Calculated lattice parameter a, density of states near the Fermi level and Fermi velocity, crystals with the fluorite structure

The table lists lattice parameter a, density of states near the Fermi level and Fermi velocity for 8 crystals with the fluorite structure. I calculated all values with rev-vdW-DF2 in CP2K 2026.2.

| crystal | a (Å) | DOS within 0.2 eV of the Fermi level (states/eV per atom) | mean Fermi velocity (×10⁵ m/s) |
|---|---|---|---|
| LuH2 | 4.97 | 0.2 | 7.149 |
| SnO2 | 5.19 | 0.2 | 1.638 |
| PtGe2 | 6.11 | 0.4 | 7.436 |
| CoMo2 | 5.71 | 1.3 | 3.270 |
| WO2 | 4.91 | 1.5 | 2.040 |
| ScCl2 | 6.33 | 1.9 | 1.176 |
| ScI2 | 7.34 | 1.9 | 1.350 |
| ScBr2 | 6.75 | 2.0 | 1.182 |

Where the lattice parameter a is larger, the density of states near the Fermi level is mostly higher as well. Compare SnO2 and WO2. The lattice parameter a of SnO2 is larger (5.19 Å against 4.91 Å), but its density of states near the Fermi level, 0.2 states/eV per atom, is lower than that of WO2, 1.5 states/eV per atom. Compare LuH2 and WO2: lattice parameter a 4.97 Å and 4.91 Å, nearly equal. Density of states near the Fermi level 0.2 states/eV per atom and 1.5 states/eV per atom, clearly apart. The 3 crystals that contain scandium have a mean lattice parameter a of 6.81 Å. The others average 5.38 Å. The lattice parameter a increases steadily along ScCl2 6.33 Å, ScBr2 6.75 Å, ScI2 7.34 Å, where only one element changes, down its group.